## Lattice parameter c and density for a set of crystals of space group Cmm2

The following 7 crystals of space group Cmm2 were calculated with optB88-vdW in SIESTA, and the table gives their lattice parameter c and density.

| crystal | c (Å) | density (g/cm³) |
|---|---|---|
| VCu3Se2S2 | 5.50 | 4.62 |
| FeCu3Se2S2 | 5.42 | 4.89 |
| Hf2TiNbS8 | 7.12 | 4.84 |
| Hf2TiNbO8 | 6.30 | 7.19 |
| NiCu3Se2S2 | 5.33 | 5.12 |
| Hf2TiNbSe8 | 7.43 | 6.24 |
| MnCu3Se2S2 | 5.48 | 4.71 |

Within this set, the density does not follow the lattice parameter c in any evident way. The mean lattice parameter c is 6.95 Å over the 3 crystals that contain niobium and 5.43 Å over all other entries. Hf2TiNbSe8 has the largest lattice parameter c in this set (7.43 Å). The smallest value is that of NiCu3Se2S2 (5.33 Å). These calculations do not establish whether all of these crystals can be made. Some exist only on paper.